Calculated band gaps for crystals of space group Pm that contain sulfur

The table lists band gaps for 14 crystals of space group Pm that contain sulfur, calculated with r2SCAN+rVV10 in VASP 6.6.1. The mean atomic mass is not a result of the calculations, but follows directly from the chemical formula.

```
crystal      band gap (eV)  mean atomic mass (u)
Nb2WMoSe6S2          0.000                  83.6
Pt2Te2SeS            0.000                 126.1
Sn4Te2Se3S3          0.000                  88.6
TiSnSeS3             0.000                  57.0
Re3WTe7S             0.000                 139.0
HfSn3SeS7            0.239                  69.8
Pb8Te3Se4S           0.561                 149.3
Sn4TeSe2S            0.655                  99.1
HfSeS                0.777                  96.5
Sn8Te3Se4S           0.780                 105.0
Ge8Te3Se4S           0.796                  82.0
PtSnSe2S2            0.850                  89.3
WMoSeS3              0.971                  75.8
Ge3PbS4              1.074                  69.2
```

The series Ge8Te3Se4S 0.796 eV, Sn8Te3Se4S 0.780 eV, Pb8Te3Se4S 0.561 eV differs in a single element, taken from successive rows of one group, and its band gap drops with every step. In this table, mean atomic mass and band gap show no clear relation to each other. Although the mean atomic mass of HfSn3SeS7 (69.8 u) is close to that of Ge3PbS4 (69.2 u), the two differ noticeably in band gap, with 0.239 eV against 1.074 eV.